The table lists 7 films that contain oxygen with their minimum direct gap and electron affinity. Every value comes from my LDA calculations in VASP. All structures had been relaxed with r2SCAN first, and I used them as they were.

```
crystal,crystal structure,film,minimum direct gap (eV),electron affinity (eV)
BaWO4(001),I4_1/a,12.5 Å,4.428,2.767
BiVO4(101),I4_1/a,9.3 Å,2.571,3.909
ThSiO4(110),I4_1/amd,7.6 Å,3.996,3.278
V2O5(010),Pmmn,11.7 Å,1.538,5.857
HfSnO4(100),Cmmm,16.9 Å,1.433,6.322
TaAlO4(110),I4_1md,9.2 Å,2.901,5.323
ZnSn2O3(100),C2/m,13.3 Å,1.773,3.287
```

- Of all the crystals here, BaWO4(001) has the largest minimum direct gap, 4.428 eV, and HfSnO4(100) the smallest minimum direct gap, 1.433 eV.
- There is a loose tendency for crystals with a larger minimum direct gap to have a smaller electron affinity.
- Compare TaAlO4(110) with ZnSn2O3(100). The minimum direct gap of TaAlO4(110) is 2.901 eV, that of ZnSn2O3(100) 1.773 eV, but the electron affinity of TaAlO4(110), 5.323 eV, is larger than that of ZnSn2O3(100), 3.287 eV.